## Calculated distance to the site's neighbours and change in volume per atom of point defects in crystals that contain titanium

Calculations with PET-OMat-S in UPET were carried out for 9 point defects in crystals that contain titanium. The table gives the resulting distance to the site's neighbours and change in volume per atom.

| crystal | crystal structure | defect | mean distance to neighbours (Å) | change in volume (%) |
|---|---|---|---|---|
| HfTiV2O8 | Immm | 4.17% N | 2.0256 | 1.720 |
| ZrTiO4 | Pnc2 | Hf-doped, cell of 24 atoms | 2.0926 | −0.283 |
| HfTiO4 | P-42_1m | N-doped, cell of 24 atoms | 2.0950 | 1.516 |
| LiTiO2 | R-3m | Zn-doped, cell of 28 atoms | 2.1294 | 1.243 |
| Ti2CrN3 | P-3m1 | Nb-doped, cell of 24 atoms | 2.1646 | 2.590 |
| Ti5C2N3 | R-3m | 16.7% B | 2.1778 | 0.696 |
| MgTiO3 | R-3 | Li-doped, cell of 40 atoms | 2.1931 | 0.532 |
| ScTi3Fe8 | R3m | Mo-doped, cell of 36 atoms | 2.4814 | 1.253 |
| Ti2Al3Co3 | R3m | 16.7% Cd | 2.9821 | 3.081 |

Comparing the distance to the site's neighbours with the change in volume per atom across the table reveals no clear pattern. Nb-doped Ti2CrN3 and Ti5C2N3 with 16.7% B have nearly the same distance to the site's neighbours (2.1646 Å and 2.1778 Å) but clearly different values of the change in volume per atom (2.590 % and 0.696 %). The mean change in volume per atom is 0.946 % among the 5 crystals that contain oxygen and 1.905 % among those that do not.